Calculated minimum direct gaps for crystals of space group Cmc2_1

Below are the minimum direct gaps of 6 crystals of space group Cmc2_1. None of these numbers are measured. They come from HSE06 calculations done in the unnamed code. The atomic positions and cell shapes were taken from a prior r2SCAN relaxation. The average atomic mass is just a consequence of the composition, so it is not an output of the calculations.

| crystal | mean atomic mass (u) | minimum direct gap (eV) |
|---|---|---|
| Ag2SiTe3 | 104.44 | 1.33 |
| Ga2BP3 | 40.53 | 2.28 |
| Ag2SnTe3 | 119.54 | 0.62 |
| Ag2GeTe3 | 111.86 | 0.71 |
| La2Ti2O7 | 44.14 | 4.61 |
| Ge2N2O | 37.85 | 4.56 |

The minimum direct gap and the mean atomic mass broadly run in opposite directions here. A larger minimum direct gap usually means a lower mean atomic mass, though not in every case. La2Ti2O7 and Ga2BP3 are a case where the trend breaks. Although La2Ti2O7 has the larger minimum direct gap, at 4.61 eV versus 2.28 eV, its mean atomic mass is higher, at 44.14 u versus 40.53 u. The 3 crystals that contain tellurium have a mean minimum direct gap of 0.89 eV, while the rest average 3.82 eV.